This log entry collects the minimum direct gap and effective electron mass of 7 crystals that contain arsenic, calculated at the revTPSS level in VASP. For the structures, a prior r2SCAN relaxation was used.

```
crystal            minimum direct gap (eV)  electron mass (mₑ)
Al2InSb2As (Cm)                        0.7                0.08
Mg4As2Se (P-6m2)                       0.9                0.14
KCa4AsO3 (P-6m2)                       1.7                0.39
RbCa4AsO3 (P-6m2)                      1.8                0.38
CsCa4AsO3 (P-6m2)                      2.1                0.38
NaCa4AsO3 (P-6m2)                      1.1                0.34
Si3As3N (P6_3/m)                       1.3                0.29
```

Looking down the effective electron mass column, the values run from 0.08 mₑ for Al2InSb2As to 0.39 mₑ for KCa4AsO3. As a rule, though with exceptions, the minimum direct gap is larger in crystals whose effective electron mass is larger. Compared with CsCa4AsO3, KCa4AsO3 has a larger effective electron mass, 0.39 mₑ against 0.38 mₑ, and nevertheless a smaller minimum direct gap, 1.7 eV against 2.1 eV. Among the 4 crystals that contain calcium, the mean effective electron mass comes to 0.37 mₑ, while the others have a mean of 0.17 mₑ.